Calculated values of the outward shift of the neighbours, maximum shift of a host atom and defect formation energy are presented for 17 tin vacancies. The calculations were carried out with the unnamed plane-wave code at the r2SCAN level.

| crystal | crystal structure | defect | mean outward shift of neighbours (Å) | max. shift of a host atom (Å) | defect formation energy (eV) |
|---|---|---|---|---|---|
| PtSn4 | Ccce | Sn vacancy, cell of 29 atoms | 0.19 | 0.238 | 0.79 |
| Mg3Sn | P6_3/mmc | Sn vacancy, cell of 23 atoms | -0.03 | 0.051 | 1.58 |
| ScAgSn | P-62m | Sn vacancy (next to 6 Ag and 3 Sc), cell of 26 atoms | -0.32 | 0.560 | 1.65 |
| SiGe4Sn3 | Cm | Sn vacancy (site 2 of 3), cell of 31 atoms | -0.20 | 0.580 | 1.99 |
| SiSn | Imm2 | Sn vacancy (site 3 of 3), cell of 29 atoms | -0.39 | 0.570 | 2.23 |
| NiCuPd4Sn2 | Pmmm | Sn vacancy, cell of 31 atoms | -0.04 | 0.171 | 2.25 |
| CuAgHgSnTe4 | I-4 | Sn vacancy, cell of 31 atoms | -0.31 | 0.415 | 2.31 |
| SnPS3 | Pc | Sn vacancy (9-fold site), cell of 39 atoms | 0.04 | 1.036 | 2.40 |
| Si4Ge3Sn4C5 | Pm | Sn vacancy (site 1 of 4), cell of 31 atoms | 0.25 | 0.325 | 2.63 |
| SiGe3Sn2 | P3m1 | Sn vacancy (site 2 of 2), cell of 23 atoms | -0.27 | 0.423 | 2.68 |
| SiGeSn2 | P3m1 | Sn vacancy (site 3 of 4), cell of 31 atoms | -0.25 | 0.425 | 3.05 |
| Pd9Sn2Bi | P4/mmm | Sn vacancy, cell of 23 atoms | -0.02 | 0.097 | 3.09 |
| GeSn | zinc blende | Sn vacancy, cell of 31 atoms | -0.40 | 0.398 | 3.10 |
| Ti3Sn | Cu3Au type | Sn vacancy, cell of 31 atoms | 0.01 | 0.006 | 3.82 |
| Si3SnC4 | P-43m | Sn vacancy, cell of 63 atoms | 0.00 | 0.051 | 5.13 |
| Cd2SnO4 | Pbam | Sn vacancy, cell of 27 atoms | 0.23 | 0.245 | 11.40 |
| HfSn3O8 | C222 | Sn vacancy (site 1 of 2), cell of 35 atoms | 0.25 | 0.703 | 13.00 |

For the crystals listed, knowledge of the maximum shift of a host atom gives little indication of the outward shift of the neighbours. Values of the maximum shift of a host atom range from 0.006 Å for the Sn vacancy in Ti3Sn to 1.036 Å for the Sn vacancy in SnPS3.

Energies are quoted for neutral defects, with the pure elements serving as the reference for exchanged atoms.